Calculations with VASP 6.6.1 at the PBEsol level furnish the maximum shift of a host atom, defect formation energy, outward shift of the neighbours and density of states near the Fermi level of the 9 point defects in crystals that contain antimony collected in the following table.

```json
[
  {"crystal": "AlInSbN", "crystal structure": "P3m1", "defect": "Al-on-Sb antisite, cell of 36 atoms", "max. shift of a host atom (Å)": 0.217, "defect formation energy (eV)": 0.79, "mean outward shift of neighbours (Å)": -0.10, "DOS within 0.4 eV of the Fermi level (states/eV per atom)": 0.236},
  {"crystal": "Ga2InSbN2", "crystal structure": "Imm2", "defect": "Sb vacancy, cell of 29 atoms", "max. shift of a host atom (Å)": 0.309, "defect formation energy (eV)": 0.14, "mean outward shift of neighbours (Å)": -0.08, "DOS within 0.4 eV of the Fermi level (states/eV per atom)": 0.135},
  {"crystal": "In2SbP", "crystal structure": "R3m", "defect": "Sb vacancy, cell of 27 atoms", "max. shift of a host atom (Å)": 0.652, "defect formation energy (eV)": 1.39, "mean outward shift of neighbours (Å)": -0.32, "DOS within 0.4 eV of the Fermi level (states/eV per atom)": 0.144},
  {"crystal": "Cr2CoNiSb2", "crystal structure": "R3m", "defect": "Co vacancy, cell of 23 atoms", "max. shift of a host atom (Å)": 0.121, "defect formation energy (eV)": 0.83, "mean outward shift of neighbours (Å)": -0.08, "DOS within 0.4 eV of the Fermi level (states/eV per atom)": 0.813},
  {"crystal": "CrSb2", "crystal structure": "I4/mcm", "defect": "Sb vacancy, cell of 23 atoms", "max. shift of a host atom (Å)": 0.171, "defect formation energy (eV)": 1.52, "mean outward shift of neighbours (Å)": -0.03, "DOS within 0.4 eV of the Fermi level (states/eV per atom)": 0.741},
  {"crystal": "Ga2InBi2Sb", "crystal structure": "P3m1", "defect": "Bi vacancy (next to 3 Ga and 1 In), cell of 23 atoms", "max. shift of a host atom (Å)": 1.266, "defect formation energy (eV)": 1.98, "mean outward shift of neighbours (Å)": -0.34, "DOS within 0.4 eV of the Fermi level (states/eV per atom)": 0.246},
  {"crystal": "Ag12Sn3Sb", "crystal structure": "Pmm2", "defect": "Ag vacancy (site 5 of 8), cell of 31 atoms", "max. shift of a host atom (Å)": 0.089, "defect formation energy (eV)": 0.45, "mean outward shift of neighbours (Å)": -0.03, "DOS within 0.4 eV of the Fermi level (states/eV per atom)": 0.282},
  {"crystal": "BaCaSb4", "crystal structure": "Pm", "defect": "Ca-on-Sb antisite (site 1 of 4), cell of 24 atoms", "max. shift of a host atom (Å)": 0.295, "defect formation energy (eV)": -0.06, "mean outward shift of neighbours (Å)": 0.02, "DOS within 0.4 eV of the Fermi level (states/eV per atom)": 0.337},
  {"crystal": "AlB3Sb2P2", "crystal structure": "Cmm2", "defect": "P vacancy, cell of 31 atoms", "max. shift of a host atom (Å)": 2.210, "defect formation energy (eV)": 0.45, "mean outward shift of neighbours (Å)": -0.46, "DOS within 0.4 eV of the Fermi level (states/eV per atom)": 0.151}
]
```

The outward shift of the neighbours ranges from -0.46 Å for the P vacancy in AlB3Sb2P2 to 0.02 Å for the Ca-on-Sb antisite in BaCaSb4. There is a general tendency for the maximum shift of a host atom to be smaller in those crystals whose outward shift of the neighbours is larger. The tendency does not hold for the Ca-on-Sb antisite in BaCaSb4 and the Co vacancy in Cr2CoNiSb2. Although the outward shift of the neighbours of the Ca-on-Sb antisite in BaCaSb4 is larger (0.02 Å as against -0.08 Å), its maximum shift of a host atom of 0.295 Å is larger than the 0.121 Å of the Co vacancy in Cr2CoNiSb2. Each defect is treated as neutral, with its energy referred to the pure elements as the source or sink of atoms.